**Computed ionisation energy, minimum direct gap and electron affinity of single layers**

Using the unnamed code with HSE06, we calculated the ionisation energy, minimum direct gap and electron affinity of 9 single layers, and the results are collected in the table. All crystal structures had been relaxed with PBE before these calculations.

| crystal | ionisation energy (eV) | minimum direct gap (eV) | electron affinity (eV) |
|---|---|---|---|
| V2O5 | 9.90 | 4.0 | 6.234 |
| ZnPb2O3 | 5.00 | 3.3 | 1.748 |
| ZnGe2O3 | 5.42 | 3.1 | 2.368 |
| ZnSn2O3 | 5.49 | 3.1 | 2.520 |
| SnSeS | 6.75 | 1.7 | 5.197 |
| Sc2SnTe4 | 5.54 | 1.6 | 4.426 |
| ZrSeS | 6.43 | 1.4 | 5.166 |
| SnBi2Te4 | 5.45 | 1.3 | 4.337 |
| GeSeS | 6.31 | 0.8 | 5.670 |

Electron affinity and ionisation energy tend to rise together here: where the electron affinity is larger, the ionisation energy is usually higher too. Consider SnBi2Te4 and ZnSn2O3. Although the electron affinity of SnBi2Te4 is larger (4.337 eV against 2.520 eV), its ionisation energy is lower: 5.45 eV against 5.49 eV. V2O5 has the largest electron affinity in the table, at 6.234 eV, and ZnPb2O3 the smallest, at 1.748 eV.